The table holds mean nearest-neighbour distance and density for 13 crystals of space group P4/mmm. The values come from r2SCAN calculations run in VASP. The mean atomic mass is not a calculated result. It follows from the formula. These results say nothing about whether all the crystals can be made, and some are purely hypothetical.

| crystal | mean nearest-neighbour distance (Å) | mean atomic mass (u) | density (g/cm³) |
|---|---|---|---|
| InH2F | 1.94 | 34.0 | 3.7 |
| Ba3ZrTi2O9 | 2.17 | 49.5 | 6.1 |
| HfSnO4 | 2.19 | 60.2 | 9.3 |
| ZrHf2NbN4 | 2.23 | 74.6 | 10.8 |
| Hf3SnPb2O9 | 2.23 | 80.8 | 9.6 |
| Ba4Zr5PbO15 | 2.27 | 58.1 | 6.5 |
| Ba2InBiO6 | 2.27 | 69.4 | 7.5 |
| TiNbCo6 | 2.51 | 61.8 | 9.0 |
| InPt5P | 2.54 | 160.2 | 16.8 |
| TaAlRu2 | 2.66 | 102.5 | 11.7 |
| InAs | 2.85 | 94.9 | 6.7 |
| HgPt | 2.89 | 197.8 | 18.5 |
| Ge2SnTe3 | 3.01 | 107.8 | 6.2 |

Crystals with a higher mean atomic mass mostly have a higher density as well. An exception: Ge2SnTe3, with mean atomic mass 107.8 u, has a density of 6.2 g/cm³, while HfSnO4, with mean atomic mass 60.2 u, has 9.3 g/cm³. So Ge2SnTe3 has the higher mean atomic mass, but its density is lower. Ge2SnTe3 is less dense than HfSnO4 although its atoms are heavier. The reason is that they take up more room: 28.66 Å³ against 10.80 Å³ per atom. Of all entries, HgPt has the highest density, at 18.5 g/cm³, and InH2F the lowest, at 3.7 g/cm³.